# Density of states near the Fermi level, distance to the site's neighbours, substitution energy and change in volume per atom across a set of point defects in crystals that contain titanium

For 10 point defects in crystals that contain titanium, the table gives density of states near the Fermi level, distance to the site's neighbours, substitution energy and change in volume per atom as calculated with r2SCAN in VASP.

```
crystal,crystal structure,defect,DOS within 0.4 eV of the Fermi level (states/eV per atom),mean distance to neighbours (Å),substitution energy (eV),change in volume (%)
TiAl6Mo,P4/mmm,"Ge-doped, cell of 32 atoms",0.323,2.777,0.25,-0.061
Hf2Ti2CN3,P4/mmm,"Si-doped, cell of 32 atoms",0.372,2.378,4.02,3.364
TiAl3,I4/mmm,"Hf-doped, cell of 36 atoms",0.399,2.853,0.15,1.025
TiMoN2,P6_3/mmc,"W-doped, cell of 32 atoms",0.407,2.136,0.15,0.094
Ti5NbN6,P-3m1,"Zr-doped, cell of 48 atoms",0.412,2.230,-1.32,0.585
Ti2AlN,P6_3/mmc,"Ge-doped, cell of 32 atoms",0.416,2.882,-0.11,-0.532
TiTa2MoC2,P3m1,"Nb-doped, cell of 24 atoms",0.417,2.168,0.13,0.575
TiNbAl2Ru4,P4/mmm,"Si-doped, cell of 32 atoms",0.533,2.604,-0.42,-0.496
TiAl,P4/mmm,"Ga-doped, cell of 32 atoms",0.798,2.826,-0.16,-0.243
Ti3Au,Pm-3n,"Pt-doped, cell of 32 atoms",1.028,2.813,-1.22,-0.418
```

A tendency is clear: where the substitution energy is higher, the density of states near the Fermi level is mostly lower. Against the trend, the density of states near the Fermi level of Ga-doped TiAl (0.798 states/eV per atom) is higher than that of Zr-doped Ti5NbN6 (0.412 states/eV per atom), even though the substitution energy of Ga-doped TiAl is higher, -0.16 eV against -1.32 eV.